Computed effective hole mass, Poisson's ratio, Debye temperature and maximum zone-centre phonon frequency without LO shift in crystals of space group Amm2

This table holds 6 crystals of space group Amm2. The effective hole mass, Poisson's ratio, Debye temperature and maximum zone-centre phonon frequency without LO shift shown for each were calculated with PBE in the unnamed code. Keep in mind that these calculations say nothing about whether each crystal can actually be made. Some are known only on paper.

| crystal | hole mass (mₑ) | Poisson's ratio | elastic Debye temperature (K) | max. phonon at Γ, no LO shift (cm⁻¹) |
|---|---|---|---|---|
| MgZnSi4O10 | 3.340 | 0.2965 | 714.66 | 878 |
| Al4AsP3 | 0.307 | 0.2590 | 489.87 | 418 |
| MgZr4ZnO10 | 3.188 | 0.3359 | 472.60 | 690 |
| Al4SbAsP2 | 0.261 | 0.2571 | 402.92 | 401 |
| Al4SbAs2P | 0.230 | 0.2543 | 374.27 | 379 |
| TaAlPb2O6 | 0.506 | 0.3210 | 355.82 | 698 |

The Poisson's ratio ranges from 0.2543 for Al4SbAs2P up to 0.3359 for MgZr4ZnO10. Crystals with a higher Poisson's ratio mostly have a larger effective hole mass as well.

Among the exceptions I count MgZr4ZnO10 and MgZnSi4O10. Here the crystal with the higher Poisson's ratio, MgZr4ZnO10 (0.3359 against 0.2965), has the smaller effective hole mass (3.188 mₑ against 3.340 mₑ). The 3 crystals that contain oxygen have a mean Poisson's ratio of 0.3178. For the others the mean is 0.2568.